Point defects in crystals that contain tantalum: density of states near the Fermi level, distance to the site's neighbours and substitution energy

We calculated the density of states near the Fermi level, distance to the site's neighbours and substitution energy of 15 point defects in crystals that contain tantalum with PBE, using the unnamed plane-wave code. The values are collected below.

```
crystal     crystal structure                                                                 defect  DOS within 0.4 eV of the Fermi level (states/eV per atom)  mean distance to neighbours (Å)  substitution energy (eV)
Ta4Co2N                 Fd-3m                                             Mn-doped, cell of 28 atoms                                                       0.95                           2.7536                     0.297
Ti3TaSi4                 Pmmm                                             Mg-doped, cell of 32 atoms                                                       0.58                           2.8420                     1.670
TiTaAl8                  P2/m                                             Pb-doped, cell of 40 atoms                                                       0.53                           3.0172                     1.444
TaWMoN3                    R3  Nb-doped, +0.75% biaxial strain in the (0001) plane, cell of 24 atoms                                                       0.47                           2.2309                    -2.205
TaW2Mo2N5                P3m1                                              O-doped, cell of 40 atoms                                                       0.46                           2.3371                    -0.497
TaMoSe4                     –                                      Cl-doped, sheet, cell of 36 atoms                                                       0.44                           2.5351                    -0.711
Ta2VB6                   R-3m                                             Mo-doped, cell of 36 atoms                                                       0.41                           2.4333                     1.312
TaNbC                    P2/m                                             Sn-doped, cell of 24 atoms                                                       0.38                           2.5059                     3.174
TaWN2                    Pmm2                                              C-doped, cell of 24 atoms                                                       0.36                           2.2278                     0.354
Ta2Nb3C5                 R-3m                                             Zr-doped, cell of 40 atoms                                                       0.34                           2.2869                    -0.675
TiTaSi4                  F222                                              V-doped, cell of 36 atoms                                                       0.32                           2.8333                     0.659
TaSn2Se3S3                  –                                      Te-doped, sheet, cell of 27 atoms                                                       0.26                           2.9362                     0.611
Ta2PdSe3S3                  –                                      Bi-doped, sheet, cell of 27 atoms                                                       0.22                           2.9250                     1.390
TaSi5C6                  P3m1                                              N-doped, cell of 48 atoms                                                       0.20                           1.9454                    -0.727
TaAgS3                   Cmcm                                             Re-doped, cell of 30 atoms                                                       0.15                           2.5275                     3.264
```

Mn-doped Ta4Co2N has the highest density of states near the Fermi level, at 0.95 states/eV per atom. Re-doped TaAgS3 has the lowest, at 0.15 states/eV per atom. In this set, the distance to the site's neighbours does not follow the density of states near the Fermi level in any clear way. Averaged over the 3 crystals that contain sulfur, the density of states near the Fermi level is 0.21 states/eV per atom. For the rest it is 0.45 states/eV per atom. Defect energies are given for neutral defects, with atoms exchanged with the pure elements.